**The distance to the site's neighbours and change in volume per atom of point defects in crystals that contain magnesium from calculation**

We start with 11 point defects in crystals that contain magnesium. Their distance to the site's neighbours and change in volume per atom were calculated with CHGNet 0.3.0 in the chgnet package, and the table shows the results.

```
crystal       crystal structure                                           defect  mean distance to neighbours (Å)  change in volume (%)
MgZnAl4O8                 F-43m                       Cd-doped, cell of 28 atoms                             2.22                  5.04
MgCuSb             half-Heusler                       Hg-doped, cell of 24 atoms                             2.89                  3.68
MgS                   rock salt                                         12.5% As                             2.72                  1.90
MgCdSeS                     R3m                                           25% Br                             2.81                  1.57
Mg4Si2GeSnN8                 P1                       Ga-doped, cell of 32 atoms                             1.95                  1.57
MgAl2Cu                    Cmcm                                         12.5% Li                             2.67                  0.97
MgZn7O8                    Amm2                                          6.25% N                             1.99                  0.28
BaMg14Ga                   Amm2                                         7.14% Sn                             3.25                  0.24
MgCu2                      R-3m  25% Fe, −1.5% biaxial strain in the (111) plane                             2.50                 -0.44
MgZn2O3                    Imm2    10% Al, +1% biaxial strain in the (100) plane                             1.81                 -0.64
MgTe                   wurtzite                       Se-doped, cell of 36 atoms                             2.62                 -0.97
```

If you compare the distance to the site's neighbours with the change in volume per atom crystal by crystal, no clear trend appears. The 3 crystals that contain oxygen have a mean distance to the site's neighbours of 2.01 Å, while the rest average 2.68 Å.